The effective electron mass and minimum direct gap given here for 7 crystals that contain phosphorus are results of optB88-vdW calculations carried out with VASP 6.6.1. Relaxation of the crystal structures had been carried out with PBEsol in advance. Mean atomic masses are taken from the chemical formula and are not results of the calculations. Some of these crystals are hypothetical, and calculations of this kind do not show whether all of them can be made.

| crystal | structure | electron mass (mₑ) | mean atomic mass (u) | minimum direct gap (eV) |
|---|---|---|---|---|
| B4PN3 | Cm | 0.45 | 15 | 2.1 |
| MgGePN | P3m1 | 0.31 | 35 | 2.0 |
| TaNbP2O8 | Pm | 1.83 | 39 | 1.9 |
| Al5As3P2 | R3m | 0.34 | 42 | 2.1 |
| AlIn3P4 | P-43m | 0.10 | 62 | 1.2 |
| LiInPI | R3m | 0.42 | 70 | 1.0 |
| NaInPI | R3m | 0.37 | 74 | 1.2 |

Where the mean atomic mass is higher, the minimum direct gap is usually smaller. This does not hold for Al5As3P2 and MgGePN. The mean atomic mass of Al5As3P2 is higher, 42 u against 35 u, while its minimum direct gap is larger, 2.1 eV against 2.0 eV.